## Films with (11-20) faces that contain nitrogen: calculated surface energy and mean nearest-neighbour distance

This table collects our PBE results for the surface energy and mean nearest-neighbour distance of 8 films with (11-20) faces that contain nitrogen. We run all calculations in CP2K.

\begin{tabular}{lrrrr}
\hline
crystal & crystal structure & film & surface energy (J/m²) & mean nearest-neighbour distance (Å) \\
\hline
WN(11-20) & WC type & 8.5 Å & 1.70 & 2.13 \\
ScAlN2(11-20) & R3m & 6.6 Å & 1.44 & 1.90 \\
NbN(11-20) & WC type & 7.3 Å & 2.84 & 2.16 \\
Ca2N(11-20) & R-3m & 7.2 Å & 0.79 & 2.26 \\
TiMoN2(11-20) & P-6m2 & 4.3 Å & 2.15 & 1.98 \\
GaAlN2(11-20) & P3m1 & 6.3 Å & 1.90 & 1.85 \\
InAlN2(11-20) & R-3m & 6.1 Å & 1.46 & 1.98 \\
AlGaAsN(11-20) & P3m1 & 3.5 Å & 0.03 & 1.98 \\
\hline
\end{tabular}

GaAlN2(11-20) gives the smallest mean nearest-neighbour distance we find in this table, 1.85 Å, while Ca2N(11-20) gives the largest mean nearest-neighbour distance, 2.26 Å. No clear tendency connects mean nearest-neighbour distance and surface energy in the table.